In the table I have put together the work function, band gap and mean nearest-neighbour distance of 7 sheets that contain antimony. I calculated every value myself in VASP 6.6.1 at the rev-vdW-DF2 level.

```
crystal                            form  work function (eV)  band gap (eV)  mean nearest-neighbour distance (Å)
CoSb2Te4                   single layer               4.245            0.0                                 2.84
VSbS4                          2 layers               5.869            0.0                                 2.39
NbSbSe4                    single layer               5.487            0.0                                 2.61
GaSb            turned 180°, Sb over Ga               4.513            0.0                                 2.80
BSb       turned 180°, Sb over a hollow               4.858            0.0                                 2.02
In2SbCl                        2 layers               4.771            0.0                                 2.82
ZnGeSb2                    single layer               4.505            0.0                                 2.77
```

I found the largest mean nearest-neighbour distance for CoSb2Te4, at 2.84 Å, while the smallest belongs to BSb, at 2.02 Å. As far as I can see, the work function tends to be smaller where the mean nearest-neighbour distance is larger, with some exceptions. For In2SbCl and ZnGeSb2, the relation is reversed. The mean nearest-neighbour distance of In2SbCl is larger (2.82 Å against 2.77 Å), but its work function is larger (4.771 eV against 4.505 eV).